For this report I calculated the maximum gap near the Fermi level and maximum atomic spin moment of 13 point defects in crystals that contain vanadium, using PBEsol in Quantum ESPRESSO, and the results are gathered in the table below.

| crystal | crystal structure | defect | max. gap near the Fermi level (eV) | max. spin moment of an atom (μB) |
|---|---|---|---|---|
| LiVO3 | R-3 | 25% Pb | 1.877 | 0.27 |
| LaVO4 | I4_1/amd | 12.5% N | 1.774 | 0.50 |
| VTl3S4 | I-43m | I-doped, cell of 32 atoms | 1.640 | 0.66 |
| Mg2VBr6 | P-31m | Zn-doped, cell of 27 atoms | 0.680 | 2.47 |
| VGaHg4O8 | F222 | Hg vacancy (site 1 of 2), cell of 27 atoms | 1.330 | 0.00 |
| V2MnO6 | C2/m | O vacancy (site 3 of 3), cell of 26 atoms | 0.501 | 3.63 |
| VZn2AsO7 | Cm | N-doped, cell of 33 atoms | 1.556 | 0.51 |
| VCoNiSi3 | R3m | Co-on-Si antisite (next to 3 Co and 1 Ni), cell of 24 atoms | 0.208 | 1.01 |
| YVO4 | I4_1/amd | Ti-doped, cell of 36 atoms | 2.884 | 0.14 |
| Li3VO4 | Pmn2_1 | Li vacancy (site 1 of 2), cell of 31 atoms | 3.790 | 0.15 |
| ScVO4 | I4_1/amd | Hf-doped, cell of 48 atoms | 2.681 | 0.08 |
| V3Ga3N8 | Pm | N vacancy (site 5 of 8), cell of 27 atoms | 0.516 | 0.27 |
| TaV2SbO10 | P4 | V vacancy, cell of 27 atoms | 0.849 | 1.12 |

Of the crystals in the table, the Li vacancy in Li3VO4 has the largest maximum gap near the Fermi level (3.790 eV) and the Co-on-Si antisite in VCoNiSi3 has the smallest maximum gap near the Fermi level (0.208 eV). Broadly speaking, the maximum atomic spin moment falls as the maximum gap near the Fermi level rises, though there are some exceptions. LiVO3 with 25% Pb and the Hg vacancy in VGaHg4O8 are a case where the tendency fails, since LiVO3 with 25% Pb has the larger maximum gap near the Fermi level (1.877 eV compared with 1.330 eV) but a maximum atomic spin moment that is larger (0.27 μB compared with 0.00 μB). For the 9 crystals that contain oxygen, the average maximum gap near the Fermi level comes to 1.916 eV, against 0.761 eV for the remaining crystals.